Calculated values of band gap and electron affinity follow for 9 films that contain tellurium. Method: PBEsol. Program: GPAW.

```
crystal            crystal structure                     film  band gap (eV)  electron affinity (eV)
GeSn2Te2Se(11-20)               P3m1                    8.5 Å            0.5                   4.080
GeTe(11-20)                        –  10 Å, Ge at the surface            0.5                   4.253
BaHfTe3(100)                    Pnma                   12.0 Å            0.6                   4.502
LiSbTe2(10-10)                 P-3m1                   11.1 Å            0.7                   4.239
RbTlTe(010)                     Pnma                   10.2 Å            1.3                   2.528
Zn2CdTe3(100)                  I-4m2                    6.6 Å            1.4                   3.745
Zn3Te2Se(11-20)                 P3m1                    8.4 Å            1.7                   3.604
ZnAlSbTe(11-20)                  R3m                    4.3 Å            1.8                   3.510
MgCdTe2(11-20)                   R3m                    9.2 Å            1.9                   3.673
```

Of the crystals listed, BaHfTe3(100) has the largest electron affinity (4.502 eV). The smallest belongs to RbTlTe(010) (2.528 eV). As a rule, though with exceptions, a crystal with a larger band gap here has a smaller electron affinity. Not every pair follows the tendency. MgCdTe2(11-20) has a larger band gap than RbTlTe(010) (1.9 eV and 1.3 eV), but its electron affinity is larger (3.673 eV and 2.528 eV).